**Heat capacity at 300 K, elastic constant C13 and density of crystals of the CsCl type**

Calculated heat capacity at 300 K, elastic constant C13 and density are tabulated for 6 crystals of the CsCl type. Calculations were done with PBEsol in VASP 6.6.1.

| crystal | isobaric heat capacity at 300 K (J/(K·mol of atoms)) | C13 (GPa) | density (g/cm³) |
|---|---|---|---|
| MgSc | 24.50 | 15 | 2.5 |
| ScNi | 24.50 | 85 | 5.6 |
| ScRh | 23.63 | 113 | 7.6 |
| AlRu | 22.92 | 131 | 8.1 |
| LaHg | 25.98 | 40 | 9.9 |
| TiOs | 23.00 | 185 | 13.8 |

The density ranges from 2.5 g/cm³ for MgSc to 13.8 g/cm³ for TiOs. A tendency is seen: as the density rises, the elastic constant C13 mostly rises with it.

Against this trend, the elastic constant C13 of LaHg (40 GPa) is lower than that of ScRh (113 GPa), even though the density of LaHg (9.9 g/cm³) is higher than that of ScRh (7.6 g/cm³). The 3 crystals that contain scandium have a mean density of 5.2 g/cm³, the others a mean of 10.6 g/cm³.